## Computed mean nearest-neighbour distance, minimum direct gap and formation energy across crystals of four elements

Here we look at 13 crystals of four elements. Their mean nearest-neighbour distance, minimum direct gap and formation energy were calculated in VASP with PBEsol, and the table below shows the results. Keep in mind that the mean atomic mass needs no calculation at all: the formula alone determines it.

| crystal | structure | mean nearest-neighbour distance (Å) | mean atomic mass (u) | minimum direct gap (eV) | formation energy (eV/atom) |
|---|---|---|---|---|---|
| CsMgAgSe2 | P-4m2 | 2.882 | 84.6 | 0.57 | -0.403 |
| MgPb2Se2S | P3m1 | 2.864 | 104.8 | 0.54 | -0.765 |
| CsGeBrCl2 | P4/mmm | 2.852 | 71.3 | 0.31 | -1.340 |
| K6CuAuO2 | P-6m2 | 2.745 | 52.7 | 0.94 | -0.512 |
| SrCa2AsN | P4/mmm | 2.594 | 51.3 | 0.20 | -1.071 |
| ScAlAsP | Cc | 2.439 | 44.5 | 1.38 | -0.630 |
| Ga4InSb2P3 | Cm | 2.435 | 73.0 | 0.32 | -0.214 |
| Mg5Zn3Se4S4 | Cm | 2.432 | 47.6 | 1.81 | -1.066 |
| LaLu3Y2O9 | Cm | 2.219 | 65.7 | 3.80 | -3.576 |
| LaSn2BiO6 | R-3 | 2.184 | 68.1 | 1.32 | -1.667 |
| K3Ta2NbO9 | P4/mmm | 2.158 | 47.7 | 2.21 | -2.722 |
| KScSn2O6 | Pmm2 | 2.077 | 41.7 | 1.59 | -2.083 |
| LiLa3Au2O6 | C2/m | 2.058 | 76.1 | 2.85 | -2.432 |

The minimum direct gap ranges from 0.20 eV for SrCa2AsN up to 3.80 eV for LaLu3Y2O9. There is a general tendency in the table for the minimum direct gap to decrease as the mean nearest-neighbour distance increases. You can see an exception in CsMgAgSe2 and SrCa2AsN: CsMgAgSe2 has the larger mean nearest-neighbour distance of the two, 2.882 Å compared with 2.594 Å, and still its minimum direct gap (0.57 eV) is larger than that of SrCa2AsN (0.20 eV). Compare also K6CuAuO2 with Ga4InSb2P3. Although K6CuAuO2 has the larger mean nearest-neighbour distance, 2.745 Å as opposed to 2.435 Å, the minimum direct gap of K6CuAuO2 is larger: 0.94 eV against 0.32 eV for Ga4InSb2P3.